### Computed c-axis lattice thermal conductivity at 300 K and lattice parameter a for crystals of space group P3m1 that contain phosphorus

The table below lists 9 crystals of space group P3m1 that contain phosphorus with their c-axis lattice thermal conductivity at 300 K and lattice parameter a, all calculated with PET-OMat-S in UPET 0.3.1.

```
crystal,c-axis lattice thermal conductivity at 300 K (W/(m K)),a (Å)
GaBPN,73.31,3.22
Al2BP3,31.16,3.67
GaAlP2,39.96,3.89
Al3AsP2,33.19,3.95
AlGa2As2P,23.01,4.01
Al2In2AsP3,20.64,4.09
Al2InAs2P,10.11,4.09
In6SbP5,5.18,4.27
SrMg2AsP,4.09,4.38
```

The extremes of the c-axis lattice thermal conductivity at 300 K are GaBPN at 73.31 W/(m K) and SrMg2AsP at 4.09 W/(m K). The lattice parameter a and the c-axis lattice thermal conductivity at 300 K tend to move in opposite directions in this table. GaAlP2 has a larger lattice parameter a than Al2BP3 (3.89 Å vs. 3.67 Å), yet the c-axis lattice thermal conductivity at 300 K of GaAlP2 is higher: 39.96 W/(m K) vs. 31.16 W/(m K). For the 3 crystals that contain gallium, the mean c-axis lattice thermal conductivity at 300 K comes to 45.43 W/(m K), compared with 17.39 W/(m K) for all other entries.